**Calculated density of states near the Fermi level, maximum shift of a host atom, defect formation energy and outward shift of the neighbours for a set of point defects in crystals that contain palladium**

The table below lists the density of states near the Fermi level, maximum shift of a host atom, defect formation energy and outward shift of the neighbours of 14 point defects in crystals that contain palladium. All values were calculated with r2SCAN in VASP 6.6.1.

```
crystal      crystal structure                                                             defect  DOS within 0.4 eV of the Fermi level (states/eV per atom)  max. shift of a host atom (Å)  defect formation energy (eV)  mean outward shift of neighbours (Å)
Y3Pd4                      R-3                         Pd vacancy (site 1 of 3), cell of 27 atoms                                                       0.54                           0.06                          1.60                                   0.0
FeNi2Pd                 P4/mmm                                Ni-on-Pd antisite, cell of 32 atoms                                                       0.66                           0.05                          0.06                                   0.0
CaPd2P2                 I4/mmm                                        P vacancy, cell of 24 atoms                                                       0.39                           0.17                          1.81                                   0.1
YAlPd                    P-62m                Pd vacancy (next to 3 Al and 6 Y), cell of 26 atoms                                                       0.64                           0.13                          2.28                                   0.0
TiPd5Si                 P4/mmm                                Pd-on-Ti antisite, cell of 28 atoms                                                       0.34                           0.05                          2.12                                   0.0
MgPd5P                  P4/mmm                                 Mg-on-P antisite, cell of 28 atoms                                                       0.44                           0.09                          2.27                                   0.1
Ni3PdRu4Si4                 Pm  Pd-on-Si antisite (next to 2 Ni, 2 Pd and 5 Ru), cell of 24 atoms                                                       0.76                           0.28                          2.83                                   0.1
HgPd                    P4/mmm                                       Hg vacancy, cell of 31 atoms                                                       0.26                           0.16                          0.48                                   0.0
Pd6Si2Ge                 P-62m                        Pd vacancy (11-fold site), cell of 26 atoms                                                       0.22                           0.16                          1.43                                   0.0
LiGa2Pd                Heusler                                       Li vacancy, cell of 31 atoms                                                       0.23                           0.12                          0.59                                  -0.1
AlPd6BBi                   P-6                         Pd vacancy (8-fold site), cell of 26 atoms                                                       0.34                           0.11                          0.89                                  -0.1
PdTe                 NiAs type                                Te-on-Pd antisite, cell of 32 atoms                                                       0.51                           0.20                          1.54                                   0.2
LiPd2Ge                Heusler                                       Pd vacancy, cell of 31 atoms                                                       0.38                           0.33                          0.64                                  -0.2
PdSe                 NiAs type                                       Pd vacancy, cell of 35 atoms                                                       0.55                           0.10                         -0.24                                   0.0
```

The values given here reveal no systematic dependence of the defect formation energy on the maximum shift of a host atom. Only neutral defects are considered, and the energies assume that atoms are exchanged with the pure elements.